### Calculated shear modulus, bulk modulus and Poisson's ratio for crystals of space group P2/m

This file covers 10 crystals of space group P2/m. Their shear modulus, bulk modulus and Poisson's ratio are results of calculations with EAM in LAMMPS, not measured values. The mean atomic mass is determined by the formula and is therefore independent of the method used.

| crystal | shear modulus (GPa) | bulk modulus (GPa) | mean atomic mass (u) | Poisson's ratio |
|---|---|---|---|---|
| Ta5W3 | 95 | 229 | 182 | 0.318 |
| WMo3 | 133 | 289 | 118 | 0.301 |
| Cu2AgPt | 42 | 127 | 108 | 0.350 |
| Ni2AgAu | 37 | 141 | 106 | 0.379 |
| FeCoNiPt | 49 | 187 | 92 | 0.379 |
| NiMo3 | 92 | 187 | 87 | 0.289 |
| FeNiPd2 | 50 | 168 | 82 | 0.364 |
| CoCu2Ag | 31 | 126 | 73 | 0.386 |
| Co4Ni8PdPt | 67 | 177 | 72 | 0.331 |
| Co3Ni5 | 77 | 180 | 59 | 0.312 |

CoCu2Ag shows the highest Poisson's ratio in the set, 0.386, while NiMo3 shows the lowest, 0.289. A higher shear modulus goes, for most of the crystals, with a lower Poisson's ratio. Ta5W3 and NiMo3 run against the tendency: with a shear modulus of 95 GPa against 92 GPa, Ta5W3 has the higher shear modulus, whereas its Poisson's ratio, 0.318 against 0.289, is higher.